The table covers 6 crystals of space group I4/mmm that contain silver. Each row gives Fermi velocity and lattice parameter c as calculated with AM05, using VASP 6.6.1.

| crystal | mean Fermi velocity (×10⁵ m/s) | c (Å) |
|---|---|---|
| Zr2Ag | 4.165 | 11.904 |
| AgAu2 | 11.900 | 8.926 |
| AgSn3 | 10.229 | 8.578 |
| Ti3Ag | 1.999 | 8.499 |
| Ag3Au | 12.925 | 8.121 |
| AgRu3 | 3.726 | 7.861 |

Sorting by Fermi velocity does not bring the lattice parameter c into any clear order in this set. The lattice parameter c is largest for Zr2Ag, at 11.904 Å, and smallest for AgRu3, at 7.861 Å.